**Crystals of space group C2/c and their density, mean nearest-neighbour distance and formation energy**

I ran PET-OMat-S calculations in UPET for 13 crystals of space group C2/c. The table gives their density, mean nearest-neighbour distance and formation energy. Mean atomic mass needs no calculation here. The formula alone gives it.

```
crystal   mean atomic mass (u)  density (g/cm³)  mean nearest-neighbour distance (Å)  formation energy (eV/atom)
Li5TiP3                     19            1.954                                2.444                       −0.79
Ni2Pd                       75            9.985                                2.541                        0.03
K3GaP2                      41            1.822                                2.743                       −0.39
TiTaWC3                     75           11.681                                2.180                       −0.51
AgSbS2                      73            4.968                                2.479                       −0.20
Sc2AlN3                     26            4.143                                2.139                       −1.64
AuSn2Sb2                   136            8.575                                2.882                       −0.02
RhRu2                      102           12.196                                2.661                        0.01
YAl2N3                      31            4.694                                2.046                       −1.21
Si2Ge                       43            3.330                                2.377                        0.02
NaLiSi2                     22            1.403                                2.512                        0.25
HfTi2N3                     53            8.424                                2.150                       −1.78
FeP4                        36            4.112                                2.202                       −0.41
```

For mean nearest-neighbour distance, AuSn2Sb2 is at the top with 2.882 Å. YAl2N3 is at the bottom with 2.046 Å. Crystals with a higher formation energy mostly have a larger mean nearest-neighbour distance as well. It is a tendency, not a strict rule. Against this, Si2Ge has a higher formation energy than K3GaP2 (0.02 eV/atom against −0.39 eV/atom). Its mean nearest-neighbour distance, 2.377 Å, is smaller than that of K3GaP2, 2.743 Å.